Here we collect 8 crystals of three elements and their maximum zone-centre phonon frequency without LO shift, mean nearest-neighbour distance and minimum optical phonon frequency. Every value was calculated with vdW-DF-C09, using SIESTA.

| crystal | max. phonon at Γ, no LO shift (cm⁻¹) | mean nearest-neighbour distance (Å) | min. optical phonon at Γ (cm⁻¹) |
|---|---|---|---|
| GaInSe2 (R-3m) | 158.93 | 2.8562 | 77.2 |
| Sb2Te2Se (R-3m) | 183.00 | 3.0188 | 49.4 |
| LiBiBr4 (R-3m) | 232.25 | 2.8891 | 20.8 |
| NbAgP2 (R-3m) | 355.01 | 2.6049 | −31.4 |
| VAgP2 (R-3m) | 419.18 | 2.5058 | −44.9 |
| FeCoF4 (Cmmm) | 461.84 | 1.9900 | −69.0 |
| GePb3C2 (Imm2) | 466.59 | 2.4056 | 40.8 |
| MgHgO2 (R-3m) | 653.26 | 2.0261 | 121.4 |

- On the whole, the maximum zone-centre phonon frequency without LO shift and the mean nearest-neighbour distance move in opposite directions: a higher maximum zone-centre phonon frequency without LO shift tends to come with a smaller mean nearest-neighbour distance.
- Sb2Te2Se and GaInSe2 do not follow this. The maximum zone-centre phonon frequency without LO shift of Sb2Te2Se is higher (183.00 cm⁻¹ versus 158.93 cm⁻¹), but its mean nearest-neighbour distance of 3.0188 Å is larger than the 2.8562 Å of GaInSe2.
- Compare FeCoF4 and GePb3C2. Their maximum zone-centre phonon frequencies without LO shift are close, 461.84 cm⁻¹ and 466.59 cm⁻¹, while their mean nearest-neighbour distances are clearly apart, 1.9900 Å and 2.4056 Å.
- Of all crystals in the table, MgHgO2 has the highest maximum zone-centre phonon frequency without LO shift (653.26 cm⁻¹) and GaInSe2 the lowest maximum zone-centre phonon frequency without LO shift (158.93 cm⁻¹).

Where a phonon frequency in the table is negative, read it as imaginary. It tells us the structure isn't stable in this form.